**Calculated mean nearest-neighbour distance, density and formation energy of crystals of space group P-3m1 that contain chlorine**

The table below lists the mean nearest-neighbour distance, density and formation energy of 15 crystals of space group P-3m1 that contain chlorine, all calculated with PET-OMAD-S in UPET.

```
crystal,mean nearest-neighbour distance (Å),density (g/cm³),formation energy (eV/atom)
Cu2AuCl3,2.49,7.1,-0.114
Li2AuCl3,2.58,5.0,-1.123
Cs2AlCuCl6,2.60,3.6,-1.583
Cs2GaCuCl6,2.63,3.8,-1.395
Na2CuCl3,2.65,3.1,-1.284
Sc3Si2Cl,2.66,3.2,-0.906
Sc3Ge2Cl,2.68,4.3,-1.013
Cs2ScCuCl6,2.71,3.6,-1.840
Cs2InCuCl6,2.74,4.0,-1.404
Na2HgCl3,2.84,4.1,-1.227
Na2InCl3,2.87,3.0,-1.461
Cs3SrPb2Cl9,3.00,3.8,-1.797
KTlCl2,3.13,4.2,-1.450
CsRbCl2,3.33,3.2,-1.963
Cs2BrCl,3.51,3.6,-1.948
```

The formation energy ranges from -1.963 eV/atom for CsRbCl2 up to -0.114 eV/atom for Cu2AuCl3. On the whole, the formation energy and the mean nearest-neighbour distance move in opposite directions: a higher formation energy tends to come with a smaller mean nearest-neighbour distance. Na2HgCl3 and Cs2AlCuCl6 go the other way. Although the formation energy of Na2HgCl3 (-1.227 eV/atom) is higher than that of Cs2AlCuCl6 (-1.583 eV/atom), the mean nearest-neighbour distance of Na2HgCl3 (2.84 Å) is larger than that of Cs2AlCuCl6 (2.60 Å). Replacing one element by the next one down its group does not shift the formation energy consistently (Cs2AlCuCl6 -1.583 eV/atom, Cs2GaCuCl6 -1.395 eV/atom, Cs2InCuCl6 -1.404 eV/atom).